In a series of SIESTA 5.4.2 calculations with RPBE, the band gap, surface energy and ionisation energy were determined for 6 films that contain phosphorus, and the table summarizes the outcome.

| crystal | crystal structure | film | band gap (eV) | surface energy (J/m²) | ionisation energy (eV) |
|---|---|---|---|---|---|
| GaAlP2(11-20) | R3m | 7.8 Å | 1.468 | 0.7 | 5.4 |
| ZnP2O6(001) | C2/c | 4.7 Å | 2.958 | 0.7 | 8.0 |
| Ga3SbP2(010) | Imm2 | 12.2 Å | 0.714 | 0.6 | 4.4 |
| In3AsP2(010) | Imm2 | 6.4 Å | 0.728 | 0.5 | 4.9 |
| Al2PN(11-20) | R3m | 3.4 Å | 2.754 | 0.4 | 5.7 |
| InBP2(11-20) | R3m | 7.4 Å | 0.670 | 0.0 | 4.8 |

At the upper end of the ionisation energy values stands ZnP2O6(001) with 8.0 eV, and at the lower end stands Ga3SbP2(010) with 4.4 eV. As a rule, though not without exceptions, the crystals with a larger band gap are also those with a higher ionisation energy. An exception to the trend appears when Ga3SbP2(010) is compared with InBP2(11-20). The band gap of Ga3SbP2(010), 0.714 eV, is larger than that of InBP2(11-20), 0.670 eV, and still its ionisation energy is lower, 4.4 eV against 4.8 eV.